The table below lists the maximum zone-centre phonon frequency without LO shift, minimum optical phonon frequency and Debye temperature of 14 crystals of space group Cm that contain carbon, as calculated with PET-OMAD-S in UPET 0.3.1.

```
crystal       max. phonon at Γ, no LO shift (cm⁻¹)  min. optical phonon at Γ (cm⁻¹)  elastic Debye temperature (K)
Si4SnC5                                      845.8                            151.2                            850
VGaC2                                        843.5                             74.5                            497
HfSiC2                                       817.8                             55.4                            320
WSiC2                                        813.0                             56.2                            469
Si7Ge3C4                                     774.9                             75.8                            615
Si2Ge3C                                      760.2                             44.6                            405
HfTiCN                                       707.7                            124.4                            624
Zr3Nb3CN5                                    695.3                            159.9                            628
Ta3NbCN3                                     664.6                             81.8                            311
Si8Ge3C                                      636.2                             62.3                            437
Si3Ge7C2                                     622.8                             58.2                            417
TaNbCN                                       596.9                            187.9                            569
Zr3Hf3SiC2N3                                 577.5                            103.6                            494
Ge11C                                        576.6                             50.4                            337
```

The lowest minimum optical phonon frequency was calculated for Si2Ge3C, 44.6 cm⁻¹, whereas TaNbCN reaches the highest minimum optical phonon frequency in the set, 187.9 cm⁻¹. When the crystals are compared in pairs, the one with the higher Debye temperature usually also has the higher minimum optical phonon frequency. Compare WSiC2 and Ta3NbCN3: the Debye temperature is higher for WSiC2 (469 K against 311 K), whereas the minimum optical phonon frequency of WSiC2 is lower (56.2 cm⁻¹ against 81.8 cm⁻¹). This does not follow the tendency. The mean minimum optical phonon frequency is 143.2 cm⁻¹ among the 3 crystals that contain niobium and 77.9 cm⁻¹ among those that do not.